## Band gap and mean nearest-neighbour distance of crystals of three elements

This update covers 6 crystals of three elements, with the band gap and mean nearest-neighbour distance of each calculated with PBE in Quantum ESPRESSO 7.5.

```
crystal          band gap (eV)  mean nearest-neighbour distance (Å)
CoNi3Si8 (Cmmm)          0.000                                 2.32
Sc3GaN4 (Cmmm)           0.552                                 2.20
MnFePd2 (I-4m2)          0.000                                 2.66
Ga2InN3 (P3m1)           0.411                                 1.99
InBC (P-6m2)             0.000                                 2.05
AgSbSe2 (P3m1)           0.582                                 2.64
```

Put side by side, the band gap and mean nearest-neighbour distance values show no clear pattern.